## Maximum atomic spin moments of crystals that contain tellurium

We used GPAW with revPBE to calculate the maximum atomic spin moments of 9 crystals that contain tellurium, and the table summarizes what came out. The crystal structures had been relaxed beforehand with PBE. The mean atomic mass is not a result of the calculations but follows directly from the formula.

| crystal | max. spin moment of an atom (μB) | mean atomic mass (u) |
|---|---|---|
| NaCrTe2 (R-3m) | 2.914 | 83 |
| VCrTe3 (R-3) | 2.988 | 97 |
| CaMnTe2 (C2/m) | 4.176 | 88 |
| VCr3Te6 (R-3) | 2.911 | 97 |
| Cr2Te3 (R-3) | 3.002 | 97 |
| V3CrTe6 (R-3) | 2.918 | 97 |
| V2Te3 (R-3) | 1.982 | 97 |
| MnTe2 (Pa-3) | 3.438 | 103 |
| Zn2CrTe3 (Imm2) | 3.402 | 94 |

At one end of the range sits CaMnTe2, whose maximum atomic spin moment is 4.176 μB, and at the other end sits V2Te3, with 1.982 μB. Sorting the crystals by maximum atomic spin moment gives no clear ordering of the mean atomic mass. The 4 crystals that contain vanadium have a mean maximum atomic spin moment of 2.700 μB, compared with 3.386 μB for the others.